Crystals that contain carbon and their band gaps

For 11 crystals that contain carbon, the table gives band gaps. The values come from PBE0 calculations run in VASP 6.6.1. Geometries come from a prior relaxation with PBEsol. Unlike the other columns, the mean atomic mass needs no calculation beyond the formula.

\begin{tabular}{lrrr}
\hline
crystal & structure & band gap (eV) & mean atomic mass (u) \\
\hline
SiCO4 & F-43m & 8.3 & 17.3 \\
Li2CN2 & I4/mmm & 5.7 & 10.8 \\
GeC & wurtzite & 4.0 & 42.3 \\
SiC & wurtzite & 3.9 & 20.0 \\
Si4GeC5 & R3m & 3.4 & 24.5 \\
GeSiC2 & P3m1 & 3.3 & 31.2 \\
Sc2CS & P3m1 & 2.8 & 33.5 \\
Ga2CS & P3m1 & 2.8 & 45.9 \\
TiSi3C4 & P-4m2 & 2.6 & 22.5 \\
SiSnC2 & P3m1 & 2.6 & 42.7 \\
SnC & wurtzite & 2.6 & 65.4 \\
\hline
\end{tabular}

As a rule, the entries with a larger band gap are those with a lower mean atomic mass. GeC and TiSi3C4 go against this: GeC has the larger band gap of the two (4.0 eV against 2.6 eV), yet its mean atomic mass is higher, 42.3 u against 22.5 u. The series SiC 3.9 eV, GeC 4.0 eV, SnC 2.6 eV replaces one element by the next one down its group. The band gap goes up at some steps and down at others.